## Crystals that contain phosphorus: effective electron mass, effective hole mass and band gap

CP2K calculations at the LDA level were carried out for 16 crystals that contain phosphorus, and the resulting effective electron mass, effective hole mass and band gap are tabulated below. Prior to these calculations, all structures were relaxed using r2SCAN. No calculation is required for the mean atomic mass, which is determined by the formula.

| crystal | structure | electron mass (mₑ) | hole mass (mₑ) | band gap (eV) | mean atomic mass (u) |
|---|---|---|---|---|---|
| CdP4 | P4_12_12 | 0.88 | 1.06 | 1.055 | 47.26 |
| Al5InP6 | P3m1 | 0.39 | 0.37 | 1.288 | 36.30 |
| Al2BP3 | P3m1 | 0.36 | 0.40 | 0.932 | 26.28 |
| Al4As3P | R3m | 0.36 | 0.27 | 1.426 | 45.46 |
| Al3GaInP5 | R3m | 0.35 | 0.31 | 1.069 | 42.04 |
| Al7As5P2 | R3m | 0.35 | 0.28 | 1.417 | 44.67 |
| AlGa4P5 | R3m | 0.34 | 0.21 | 1.473 | 46.07 |
| Al3Ga2P5 | R3m | 0.34 | 0.26 | 1.470 | 37.53 |
| Al7GaP8 | Pm | 0.32 | 0.40 | 1.677 | 31.65 |
| Sc3Al3Ga2P8 | Cmm2 | 0.32 | 1.49 | 0.715 | 37.69 |
| Al6Sb5P | Pmm2 | 0.19 | 0.28 | 0.636 | 66.81 |
| Ga5InP6 | P3m1 | 0.17 | 0.27 | 0.743 | 54.11 |
| Al2Ga4As3P3 | P3m1 | 0.10 | 0.19 | 0.670 | 54.21 |
| GaInP2 | P-4m2 | 0.06 | 0.13 | 0.672 | 61.62 |
| Ga2In3P5 | C2 | 0.05 | 0.15 | 0.723 | 63.88 |
| Ga5As4P | R3m | 0.03 | 0.07 | 0.435 | 67.93 |

Among the crystals listed, Al7GaP8 has the largest band gap, at 1.677 eV, and Ga5As4P the smallest, at 0.435 eV. Where the band gap is larger, the mean atomic mass is, as a rule, lower. An exception is formed by AlGa4P5 and Al2BP3: the band gap of AlGa4P5 (1.473 eV) is larger than that of Al2BP3 (0.932 eV), yet its mean atomic mass (46.07 u) is higher than that of Al2BP3 (26.28 u). When the 11 crystals that contain aluminium are taken separately, their mean band gap is 1.161 eV, against 0.726 eV for all others.